**Mean nearest-neighbour distance and formation energy of crystals of space group P4mm, calculated values**

Here are the mean nearest-neighbour distance and formation energy of 10 crystals of space group P4mm. None of these values is taken from experiment: each comes from my own PBE calculation in VASP.

| crystal | mean nearest-neighbour distance (Å) | formation energy (eV/atom) |
|---|---|---|
| HfTaZnPt | 2.8232 | -0.3261 |
| HfRu2MoN2 | 2.0705 | 0.1804 |
| Co2Cu4PdPt | 2.5556 | 0.0229 |
| Al8Te3Se2S3 | 2.6827 | -0.1959 |
| KSc2TaO6 | 2.0862 | -2.8639 |
| ZrHfCu2Si4 | 2.5508 | -0.5019 |
| MnCoNi3Pd3 | 2.5690 | -0.0319 |
| Mg2CdSnO4 | 2.0890 | -1.6170 |
| Mg4Te2SeS | 2.6633 | -1.0173 |
| ZrRu2MoN2 | 2.0739 | 0.2004 |

In this table I find no clear relation between the formation energy and the mean nearest-neighbour distance. Among these crystals, the mean nearest-neighbour distance of HfTaZnPt is largest, at 2.8232 Å, while that of HfRu2MoN2 is smallest, at 2.0705 Å.